Calculated change in volume per atom, distance to the site's neighbours and substitution energy for a set of point defects in crystals that contain hafnium

MACE calculations with MACE-MPA-0 give the change in volume per atom, distance to the site's neighbours and substitution energy of the 12 point defects in crystals that contain hafnium listed here.

| crystal | crystal structure | defect | change in volume (%) | mean distance to neighbours (Å) | substitution energy (eV) |
|---|---|---|---|---|---|
| Hf3TaNb2N6 | P3m1 | Ti-doped, cell of 48 atoms | -0.72 | 2.21 | 0.04 |
| HfTaNbC3 | I4mm | Ti-doped, cell of 30 atoms | -0.60 | 2.24 | -0.67 |
| ZrHf3C2N2 | P4mm | B-doped, cell of 32 atoms | 0.83 | 2.33 | 1.36 |
| Zr3HfN4 | Pm-3m | O-doped, cell of 64 atoms | 0.15 | 2.38 | -1.56 |
| HfTiN2 | Cmmm | Pb-doped, cell of 24 atoms | 5.01 | 2.39 | 7.15 |
| ZrHf3Nb2N6 | P3m1 | P-doped, cell of 36 atoms | 2.09 | 2.43 | 1.89 |
| HfNbO4 | P-4m2 | Bi-doped, cell of 24 atoms | 4.56 | 2.43 | 0.97 |
| ZrHf5N6 | P2/m | Cl-doped, cell of 24 atoms | 3.45 | 2.47 | 4.62 |
| SrHfC3N6 | R3 | Ca-doped, cell of 44 atoms | -1.49 | 2.48 | -0.10 |
| Hf2ZnCuSi4 | P-4m2 | Cd-doped, cell of 32 atoms | 1.49 | 2.64 | 1.13 |
| HfCo2Sn | Heusler | Ni-doped, cell of 32 atoms | 0.26 | 2.69 | -0.16 |
| ZrHfSi2 | P2_1/m | Ga-doped, cell of 32 atoms | 0.43 | 2.73 | 0.54 |

A higher substitution energy tends to go with a larger change in volume per atom. The trend does not hold for Ca-doped SrHfC3N6 and O-doped Zr3HfN4: with a higher substitution energy (-0.10 eV against -1.56 eV), Ca-doped SrHfC3N6 has a smaller change in volume per atom (-1.49 % against 0.15 %). The substitution energy ranges from -1.56 eV for O-doped Zr3HfN4 to 7.15 eV for Pb-doped HfTiN2. The defects are neutral, and their energies refer to atoms exchanged with the pure elements.